**Comparison of point defects in crystals that contain selenium by maximum atomic spin moment and distance to the site's neighbours**

The table lists the maximum atomic spin moment and distance to the site's neighbours of 8 point defects in crystals that contain selenium, calculated with r2SCAN+D3(BJ) in the unnamed plane-wave code.

| crystal | crystal structure | defect | max. spin moment of an atom (μB) | mean distance to neighbours (Å) |
|---|---|---|---|---|
| In2SeS | – | P-doped, sheet, cell of 36 atoms | 0.33 | 2.50 |
| Al4Se3S | P3m1 | Cd-doped, cell of 32 atoms | 0.06 | 2.61 |
| InSe | R3m | Cr-doped, cell of 28 atoms | 4.13 | 2.85 |
| MoSe2 | P6_3/mmc | Ru-doped, cell of 24 atoms | 0.69 | 2.50 |
| LaGaSe2O | Pca2_1 | Ge-doped, cell of 40 atoms | 0.17 | 2.51 |
| Al3Ga5Se8 | P3m1 | Cd-doped, cell of 64 atoms | 0.06 | 2.60 |
| TaSe2 | P-6m2 | V-doped, cell of 36 atoms | 1.74 | 2.56 |
| SnSeS | P3m1 | N-doped, cell of 36 atoms | 0.74 | 2.25 |

The distance to the site's neighbours ranges from 2.25 Å for N-doped SnSeS to 2.85 Å for Cr-doped InSe. Knowing the distance to the site's neighbours of a crystal in this set says little about its maximum atomic spin moment. Of the crystals listed, 3 contain sulfur. Their distance to the site's neighbours averages 2.45 Å, that of the others 2.60 Å.